The mean nearest-neighbour distance, minimum optical phonon frequency and maximum zone-centre phonon frequency without LO shift of 12 crystals that contain phosphorus were computed at the PET-OMat-S level with UPET 0.3.1. The table below collects the results.

```
crystal    structure  mean nearest-neighbour distance (Å)  min. optical phonon at Γ (cm⁻¹)  max. phonon at Γ, no LO shift (cm⁻¹)
MgVPO6            Cm                                 1.67                           -317.6                                  1180
InB2PN2         P3m1                                 1.67                            -48.6                                  1177
Sc2B2SbP3       Fmm2                                 2.17                             96.8                                   688
Au4GePbP4       Amm2                                 2.39                            -26.5                                   501
AlSbAsP       Pmn2_1                                 2.52                             47.8                                   437
Al4AsP3         Amm2                                 2.40                             81.5                                   418
CoP2            Pa-3                                 2.23                             64.0                                   414
Mo3P2         P4/mbm                                 2.50                            -83.3                                   395
CuGeP2         I-42d                                 2.29                             96.3                                   344
Ga4AsP3         Amm2                                 2.40                             64.1                                   342
Al2SbP          R-3m                                 2.63                             99.8                                   321
In4SbP3         P3m1                                 2.61                             31.8                                   301
```

At 1180 cm⁻¹, MgVPO6 showed the highest maximum zone-centre phonon frequency without LO shift of the table. In4SbP3 showed the lowest maximum zone-centre phonon frequency without LO shift, at 301 cm⁻¹. As a tendency, the maximum zone-centre phonon frequency without LO shift was lower for crystals with a larger mean nearest-neighbour distance. One exception was AlSbAsP: its mean nearest-neighbour distance was larger than that of CuGeP2 (2.52 Å against 2.29 Å), yet its maximum zone-centre phonon frequency without LO shift was higher (437 cm⁻¹ against 344 cm⁻¹). Another exception was found for Au4GePbP4 and CoP2. The mean nearest-neighbour distance of Au4GePbP4, 2.39 Å, was larger than that of CoP2, 2.23 Å, but the maximum zone-centre phonon frequency without LO shift of Au4GePbP4, 501 cm⁻¹, was higher than that of CoP2, 414 cm⁻¹. Negative entries among the phonon frequencies in the table represented imaginary frequencies. They were interpreted to mean that the crystal was not stable in the structure used for the calculation.